**Calculated density of states near the Fermi level and volume per atom for crystals that contain silicon**

The table covers 11 crystals that contain silicon. For each one it lists the density of states near the Fermi level and volume per atom, as calculated in Quantum ESPRESSO with PBE.

```
crystal            DOS within 0.2 eV of the Fermi level (states/eV per atom)  volume per atom (Å³)
WSi2 (I4/mmm)                                                           0.09                 13.65
LaNi2Si2 (I4/mmm)                                                       0.77                 16.46
Si3Ge5Sn2 (R3m)                                                         0.06                 25.05
TiV2Si2C5 (R3m)                                                         0.47                 11.41
PdSi (P4/nmm)                                                           0.25                 14.53
TiPdPt2Si4 (Pm)                                                         0.58                 15.41
ZrTi3Si4 (Pm)                                                           0.32                 15.68
CoCuSiGe (Pmn2_1)                                                       0.37                 13.31
CoPdSi2 (P2_1)                                                          0.44                 12.60
CoPtRuSi6 (P3m1)                                                        0.36                 14.71
HfPtSi2 (Pmn2_1)                                                        0.30                 15.70
```

For this set of crystals, volume per atom and density of states near the Fermi level appear to be unrelated. The volume per atom runs from 11.41 Å³ for TiV2Si2C5 up to 25.05 Å³ for Si3Ge5Sn2.